## Crystals of space group P-4m2: mean nearest-neighbour distance, formation energy and Fermi velocity

Here we compare mean nearest-neighbour distance, formation energy and Fermi velocity for 7 crystals of space group P-4m2. The values come from calculations with PBEsol, run in VASP.

\begin{tabular}{lrrr}
\hline
crystal & mean nearest-neighbour distance (Å) & formation energy (eV/atom) & mean Fermi velocity (×10⁵ m/s) \\
\hline
VFeN2 & 1.850 & -0.6394 & 2.206 \\
HfTaC2 & 2.096 & -0.2108 & 6.018 \\
Cu2AsF & 2.191 & -0.3900 & 6.986 \\
Ge2SnC & 2.216 & 0.6845 & 5.640 \\
CuPTe2 & 2.584 & 0.1428 & 6.050 \\
CuAsTe2 & 2.619 & 0.1132 & 4.077 \\
HfGe2Pb & 2.655 & 0.4391 & 3.774 \\
\hline
\end{tabular}

Formation energy spans from -0.6394 eV/atom for VFeN2 to 0.6845 eV/atom for Ge2SnC. So Ge2SnC has the highest formation energy and VFeN2 the lowest formation energy. Formation energy and mean nearest-neighbour distance tend to move together. Where the formation energy is higher, the mean nearest-neighbour distance is mostly larger. Ge2SnC goes against this. Its formation energy is higher than that of CuAsTe2, 0.6845 eV/atom against 0.1132 eV/atom. Yet its mean nearest-neighbour distance is smaller: 2.216 Å against 2.619 Å.